Band gap and effective electron mass across crystals of four elements

Below you'll find band gap and effective electron mass for 17 crystals of four elements. These are calculated values (WC, run in GPAW 26.7.0). For the geometries, I used structures that had already been relaxed with PBE, a different method.

| crystal | structure | band gap (eV) | electron mass (mₑ) |
|---|---|---|---|
| HgSbAsO6 | P312 | 0.46 | 0.166 |
| LaAl2BiO6 | I-42m | 2.45 | 0.300 |
| Li2AlAgN2 | Pmn2_1 | 0.31 | 0.305 |
| AlGaBN3 | C222_1 | 2.91 | 0.370 |
| Mg2SiGeO6 | R3 | 4.34 | 0.393 |
| K2TaNbO6 | P4mm | 1.53 | 0.412 |
| HfAl2PbO6 | P4/mmm | 2.15 | 0.484 |
| CsLiTa2O6 | Amm2 | 2.68 | 0.601 |
| CsKSnCl6 | F-43m | 2.50 | 0.609 |
| Mg3Zn2Be3S8 | C2/m | 0.96 | 0.630 |
| LaYAl2O6 | I-42m | 3.60 | 0.648 |
| Ca2ZrHfO6 | P4mm | 3.47 | 0.657 |
| ZrSi2GeO8 | P2/m | 1.39 | 0.664 |
| ZnPbSeS | P3m1 | 0.74 | 0.740 |
| LaLuAl2O6 | I-42m | 3.82 | 0.749 |
| Li2NbAsO6 | R3 | 2.77 | 1.063 |
| NaLiIr2O4 | P2/m | 1.26 | 1.176 |

Of all the crystals listed, NaLiIr2O4 has the largest effective electron mass and HgSbAsO6 the smallest effective electron mass: 1.176 mₑ and 0.166 mₑ, respectively. As far as this table goes, the band gap doesn't follow the effective electron mass in any consistent way.